## Crystals of three elements, calculated estimated Vickers hardness and elastic constant C44

Below are the estimated Vickers hardness and elastic constant C44 of 14 crystals of three elements. The values come from GFN1-xTB calculations done in tblite, not from measurement.

| crystal | structure | estimated Vickers hardness (GPa) | C44 (GPa) |
|---|---|---|---|
| Al5AsP4 | I-4 | 5.5 | 48.72 |
| Si3Ge4Sn | P-43m | 4.8 | 38.11 |
| AlGa2P3 | I-4m2 | 5.7 | 48.47 |
| B2PN | I-42d | 31.0 | 242.82 |
| Al4As3P | P3m1 | 4.5 | 24.08 |
| Si6GeSn | R3m | 5.6 | 35.35 |
| Ga3AlAs4 | P-43m | 3.8 | 28.83 |
| Al7As6P | R3 | 4.4 | 25.70 |
| Al7AsP6 | R3m | 5.5 | 31.95 |
| Si5Ge4Sn3 | P3m1 | 4.3 | 21.21 |
| Al2In3P5 | I-4m2 | 4.2 | 35.92 |
| Ga4SbAs3 | P6_3mc | 4.1 | 21.90 |
| Si4SnC5 | I-4m2 | 18.1 | 142.02 |
| GaInP2 | R3m | 4.9 | 29.17 |

The estimated Vickers hardness and the elastic constant C44 broadly follow each other in this table: where one is higher, the other is mostly higher. Against the tendency, the elastic constant C44 of Al4As3P is lower than that of Al2In3P5 (24.08 GPa against 35.92 GPa), even though Al4As3P has the higher estimated Vickers hardness (4.5 GPa against 4.2 GPa).